Calculations with PBEsol in GPAW 26.7.0 give the defect formation energy and maximum shift of a host atom of the 8 point defects in crystals that contain lead shown in the table.

```
crystal    crystal structure                                                       defect  defect formation energy (eV)  max. shift of a host atom (Å)
Si5PbC6                 P3m1             Si-on-C antisite (site 1 of 6), cell of 36 atoms                         2.905                           0.26
Ge2PbC3                 P3m1            Pb-on-Ge antisite (site 2 of 2), cell of 24 atoms                         1.776                           0.18
CdPb4Te4S                R3m            Te-on-Pb antisite (site 2 of 4), cell of 30 atoms                         1.672                           0.46
SiGe2Pb                  R3m                                 Pb vacancy, cell of 27 atoms                         0.408                           0.83
Ge7Pb                   P3m1                   Ge vacancy (site 3 of 7), cell of 31 atoms                         0.204                           0.45
Si3Ge4Pb               P-4m2  Si-on-Ge antisite (next to 2 Pb and 2 Si), cell of 32 atoms                         0.107                           0.04
SnPb3Te4               Pm-3m                          Pb-on-Sn antisite, cell of 32 atoms                        −0.196                           0.04
PbS                rock salt                             F interstitial, cell of 33 atoms                        −1.863                           0.27
```

The table shows no clear relation between maximum shift of a host atom and defect formation energy. The defects are neutral, and their energies refer to atoms exchanged with the pure elements.